### Formation energy and maximum atomic spin moment computed for crystals that contain manganese

Table 1 gives calculated values of formation energy and maximum atomic spin moment for 15 crystals that contain manganese. The calculations used PBEsol and were run in VASP 6.6.1. The mean atomic mass is not a calculated result. It follows directly from the chemical formula.

\begin{tabular}{lrrr}
\hline
crystal & formation energy (eV/atom) & max. spin moment of an atom (μB) & mean atomic mass (u) \\
\hline
MnCo2Sn (Heusler) & -0.13 & 3.1 & 73 \\
Mn3Zn5Ag2 (P4/mmm) & 0.03 & 2.9 & 71 \\
MnCo3B4 (Pm) & -0.46 & 1.3 & 34 \\
Ti2MnPbO6 (R3) & -2.37 & 4.4 & 45 \\
MnAs2O6 (P-31m) & -1.38 & 4.5 & 33 \\
MnNiC2O6 (R-3) & -1.33 & 4.4 & 23 \\
Mn2FeCo (P4/mmm) & 0.05 & 2.3 & 56 \\
MnPtSe2 (Pmma) & -0.14 & 3.2 & 102 \\
NbMnC (I-4m2) & -0.09 & 2.2 & 53 \\
CaMnS2 (R3m) & -1.09 & 4.3 & 40 \\
TaMnC (I-4m2) & -0.11 & 2.2 & 83 \\
Mn3FeNi7Pt5 (P2) & -0.20 & 3.4 & 100 \\
MnFe2Co4Ni5 (Pmmm) & -0.02 & 2.7 & 58 \\
MnNiSi (Pnma) & -0.53 & 2.6 & 47 \\
MgMnTe2 (Cm) & -0.38 & 4.1 & 84 \\
\hline
\end{tabular}

Of the crystals listed, MnAs2O6 has the largest maximum atomic spin moment, at 4.5 μB. The smallest maximum atomic spin moment belongs to MnCo3B4, at 1.3 μB. Where the formation energy is higher, the maximum atomic spin moment is usually smaller. Mn3Zn5Ag2 runs against this tendency when compared with MnCo3B4. Its formation energy is higher, with 0.03 eV/atom as opposed to -0.46 eV/atom. Its maximum atomic spin moment, however, is larger, with 2.9 μB as opposed to 1.3 μB. The 3 crystals that contain oxygen have a mean maximum atomic spin moment of 4.4 μB. The remaining crystals average 2.9 μB. Not every crystal considered here is known to be producible. Calculations of this type cannot decide that question, and some of the crystals exist only in theory.